Crystals of the Cu3Au type: entropy at 298 K, elastic constant C11, bulk modulus and lattice parameter a

The following table collects calculated values of the entropy at 298 K, elastic constant C11, bulk modulus and lattice parameter a for 11 crystals of the Cu3Au type. Each value was obtained with PET-OMAD-S, as implemented in UPET.

| crystal | entropy at 298 K (J/(K·mol of atoms)) | C11 (GPa) | bulk modulus (GPa) | a (Å) |
|---|---|---|---|---|
| Ni3Si | 25.18 | 347.24 | 239 | 3.46 |
| Cu3Pd | 33.32 | 203.03 | 165 | 3.65 |
| NbZn3 | 33.41 | 204.38 | 133 | 3.88 |
| TaIr3 | 34.50 | 528.18 | 323 | 3.88 |
| ZrPt3 | 38.04 | 331.76 | 219 | 3.99 |
| MgAg3 | 38.74 | 120.85 | 89 | 4.08 |
| ScIn3 | 41.83 | 95.53 | 63 | 4.45 |
| YIn3 | 44.44 | 92.62 | 60 | 4.56 |
| Pt3Pb | 46.27 | 233.56 | 186 | 4.07 |
| LaIn3 | 47.99 | 89.32 | 58 | 4.70 |
| CaPb3 | 52.97 | 52.67 | 41 | 4.86 |

The bulk modulus ranges from 41 GPa for CaPb3 to 323 GPa for TaIr3. A higher elastic constant C11 usually goes together with a higher bulk modulus in this table.

NbZn3 and Cu3Pd run against this tendency. NbZn3 has the higher elastic constant C11 (204.38 GPa against 203.03 GPa), yet its bulk modulus is lower (133 GPa against 165 GPa). The 3 crystals that contain indium have a mean bulk modulus of 60 GPa. For the others, the mean is 174 GPa. The bulk modulus decreases at every step of the series ScIn3 63 GPa, YIn3 60 GPa, LaIn3 58 GPa.